Young's modulus, Debye temperature, volume per atom and formation energy for a set of crystals that contain selenium

We report the Young's modulus, Debye temperature, volume per atom and formation energy of 14 crystals that contain selenium. The values were obtained from LDA calculations in CP2K.

```
crystal,structure,Young's modulus (GPa),elastic Debye temperature (K),volume per atom (Å³),formation energy (eV/atom)
Hg4TeSe3,P3m1,38.4,141.58,29.56,-0.1673
Ag2HgSnSe4,I-42m,40.5,167.18,26.62,-0.1804
Zn2Sn2TeSe3,P4/mmm,82.1,255.95,22.95,-0.2731
In2CuAsSe2,I-4m2,66.1,235.84,24.96,-0.3379
FeSe2,Pnnm,261.1,498.80,15.71,-0.4416
Sn6SeS5,P-3m1,92.4,295.53,23.47,-0.4679
Pb4TeSe2S,Pmmm,82.5,213.27,27.61,-0.4814
Cd3Se2S,Immm,94.8,276.38,21.09,-0.4924
InCuSeS,Pmm2,69.5,259.40,21.92,-0.5161
CdSe,zinc blende,45.0,187.76,27.54,-0.5302
Zn2TeSe,I-42d,74.6,256.34,24.45,-0.5430
Pb3Se2S,Immm,87.4,224.07,26.19,-0.5441
Cs2CdSeSO6,R3m,57.6,266.90,17.26,-1.5787
Ca4Te3Se,Pm-3m,76.1,282.73,28.91,-1.8136
```

The Young's modulus mostly increases with the Debye temperature, so a higher Debye temperature usually means a higher Young's modulus. The tendency does not hold for Cs2CdSeSO6 and Pb4TeSe2S. Although Cs2CdSeSO6 has a higher Debye temperature, 266.90 K compared with 213.27 K, its Young's modulus of 57.6 GPa is lower than the 82.5 GPa of Pb4TeSe2S. Another counterexample is InCuSeS. Although its Debye temperature (259.40 K) is higher than that of Pb3Se2S (224.07 K), its Young's modulus (69.5 GPa) is lower than that of Pb3Se2S (87.4 GPa). Across the table, the Young's modulus spans from 38.4 GPa for Hg4TeSe3 up to 261.1 GPa for FeSe2.